## Computed volume per atom and density for crystals of three elements

In this section I turn to 18 crystals of three elements. Their volume per atom and density, as listed below, come from calculations with PBE that I carried out in VASP 6.6.1. The mean atomic mass is derived from the formula of each crystal and not from the calculations.

```
crystal           volume per atom (Å³)  density (g/cm³)  mean atomic mass (u)
GaAsSe3 (R3c)                    25.42              5.0                  76.3
NbSnTe4 (F-43m)                  28.44              7.0                 120.3
Ga3AsP2 (P1)                     21.79              4.4                  57.7
ZrTi3C4 (Pmmm)                   10.95              5.4                  35.4
ZnBe3Se (P1)                     13.94              4.1                  34.3
BiCl4F (F-43m)                   20.97              4.9                  61.6
Mg2ZnS3 (Pmm2)                   19.92              2.9                  35.0
WSiGe4 (P4/mmm)                  18.68              7.4                  83.7
Zr2BeS4 (Pm)                     19.01              4.0                  45.7
MgCdSe2 (P-3m1)                  22.44              5.5                  73.7
TaCl2F (Cmmm)                    18.62              6.0                  67.7
Tm2GeF2 (P-3m1)                  18.32              8.1                  89.7
Mg2SnO4 (Imma)                   11.91              4.6                  33.0
Nb2PtSe5 (P3m1)                  24.08              6.7                  97.0
Tb3YPb (P4mm)                    33.16              7.7                 154.6
Mg3SnO (Pm-3m)                   16.82              4.1                  41.5
La3HfO (P6/mmm)                  29.89              6.8                 122.2
MgCd2S3 (P6/mmm)                 25.03              3.8                  57.6
```

On the whole, crystals with a higher mean atomic mass also have a larger volume per atom, although the rule is not without exceptions. Consider Tm2GeF2 and MgCd2S3. The mean atomic mass is 89.7 u for Tm2GeF2 and 57.6 u for MgCd2S3, so Tm2GeF2 has the higher mean atomic mass. Its volume per atom, however, is smaller: 18.32 Å³, as against 25.03 Å³. I find ZrTi3C4 and Mg2ZnS3 almost equal in mean atomic mass (35.4 u and 35.0 u), yet far apart in volume per atom (10.95 Å³ and 19.92 Å³). No crystal in the table exceeds Tb3YPb in volume per atom (33.16 Å³), and none falls below ZrTi3C4 (10.95 Å³).